## Results for crystals of space group Immm that contain germanium: lattice parameter a and formation energy

We calculated lattice parameter a and formation energy for 9 crystals of space group Immm that contain germanium. The runs used PET-OMat-S in UPET. Results are in the table.

| crystal | a (Å) | formation energy (eV/atom) |
|---|---|---|
| Pd2Pt4Si2Ge | 3.956 | -0.613 |
| Ge2PbTe3 | 4.359 | -0.161 |
| TiVGe2 | 3.521 | -0.289 |
| CoNi2Ge6 | 4.031 | -0.169 |
| Co2PtGe6 | 4.082 | -0.196 |
| ZrWGe2 | 3.510 | -0.063 |
| Mg6SiGe2 | 4.522 | -0.230 |
| ZrHfGe2 | 3.918 | -0.543 |
| Ge2SnSe3 | 4.085 | -0.270 |

- ZrWGe2 has the highest formation energy in the table, at -0.063 eV/atom. Pd2Pt4Si2Ge has the lowest, at -0.613 eV/atom.
- No clear link between the lattice parameter a and the formation energy appears in these results.
- The lattice parameter a of TiVGe2 is 3.521 Å, close to the 3.510 Å of ZrWGe2. The formation energy is not close: -0.289 eV/atom for TiVGe2, -0.063 eV/atom for ZrWGe2.